The table below lists the ionisation energy, band gap and electron affinity of 10 films with (11-20) faces, calculated with HSEsol in the unnamed plane-wave code. Relaxation of the crystal structures had been carried out with r2SCAN beforehand.

| crystal | crystal structure | film | ionisation energy (eV) | band gap (eV) | electron affinity (eV) |
|---|---|---|---|---|---|
| Si3Sn(11-20) | P3m1 | 4.0 Å, H-capped | 5.9 | 3.4 | 2.517 |
| Cs2O(11-20) | R-3m | 6.2 Å | 2.9 | 1.7 | 1.206 |
| Y2GaInN4(11-20) | R-3m | 8.4 Å | 4.3 | 1.7 | 2.604 |
| HgZnTe2(11-20) | R3m | 11.1 Å | 5.5 | 1.6 | 3.947 |
| Ga2BSbAs2(11-20) | P3m1 | 7.8 Å | 5.3 | 1.3 | 4.049 |
| NaCrS2(11-20) | R-3m | 8.8 Å | 5.1 | 1.2 | 3.876 |
| Ga4SbAsP2(11-20) | R3m | 10.2 Å | 5.2 | 1.2 | 4.086 |
| In5Sb2AsP2(11-20) | R3m | 6.5 Å | 5.3 | 0.9 | 4.364 |
| In4CdSb4S(11-20) | R3m | 6.8 Å | 5.1 | 0.9 | 4.218 |
| AlInBiAs(11-20) | R3m | 20.1 Å | 4.8 | 0.6 | 4.233 |

Of all entries, Si3Sn(11-20) has the largest band gap at 3.4 eV, while AlInBiAs(11-20) has the smallest at 0.6 eV. By and large, electron affinity decreases as band gap increases across these crystals. One exception: Ga2BSbAs2(11-20) has the larger band gap (1.3 eV against 1.2 eV for NaCrS2(11-20)), yet its electron affinity (4.049 eV) is larger than that of NaCrS2(11-20) (3.876 eV).